For this screening we calculated the density, lattice parameter a and density of states near the Fermi level of 7 crystals with the rock-salt structure that contain carbon using LAK as implemented in VASP 6.6.1, and the results are collected in the table.

| crystal | density (g/cm³) | a (Å) | DOS within 0.2 eV of the Fermi level (states/eV per atom) |
|---|---|---|---|
| TiC | 4.79 | 4.3631 | 0.12 |
| ZrC | 6.41 | 4.7462 | 0.12 |
| VC | 5.74 | 4.1773 | 0.55 |
| TaC | 14.13 | 4.4940 | 0.30 |
| GeC | 6.79 | 4.3584 | 0.37 |
| HfC | 12.48 | 4.6625 | 0.11 |
| NbC | 7.58 | 4.5123 | 0.36 |

There is a general tendency for a higher density of states near the Fermi level to come with a smaller lattice parameter a, with some exceptions. An exception to this trend shows up with NbC and TiC. Although NbC has the higher density of states near the Fermi level of the two (0.36 states/eV per atom against 0.12 states/eV per atom), its lattice parameter a is larger, at 4.5123 Å against 4.3631 Å.